17 films that contain oxygen, minimum direct gap and surface energy. All values calculated with r2SCAN in VASP.

```
crystal	crystal structure	film	minimum direct gap (eV)	surface energy (J/m²)
RbSrCO3F(11-20)	P-6m2	13.2 Å	4.297	0.51
Zn2CdO3(110)	I4/mmm	9.0 Å	1.428	0.59
NbVO5(010)	Cm	5.6 Å	2.162	0.60
LaVO4(110)	I4_1/amd	7.9 Å	3.265	0.77
Al2O3(100)	C2/m	22.9 Å	5.497	0.81
LaLuO3(100)	P2_1/m	11.9 Å	3.781	0.84
TiO2(110)	P4_2/mnm	9.7 Å	1.750	0.98
YAsO4(110)	I4_1/amd	7.5 Å	4.232	1.00
La3LuO6(010)	Cm	7.7 Å	3.245	1.05
AuO(001)	C2/c	5.1 Å	0.331	1.12
HfO2(100)	P4_2/nmc	3.5 Å	4.510	1.12
ZrO2(101)	P4_2/nmc	5.9 Å	4.436	1.20
HfSnO4(100)	Cmmm	16.9 Å	2.062	1.23
SrGeTeO6(11-20)	P312	7.6 Å	2.128	1.32
ScInO3(11-20)	P3m1	11.8 Å	2.649	1.39
GeO2(001)	P4_12_12	5.4 Å	2.727	1.71
MgO(110)	rock salt	6.0 Å	2.578	2.47
```

For these crystals, minimum direct gap and surface energy are not related in any evident way. MgO(110) has the highest surface energy in the table (2.47 J/m²), RbSrCO3F(11-20) the lowest (0.51 J/m²).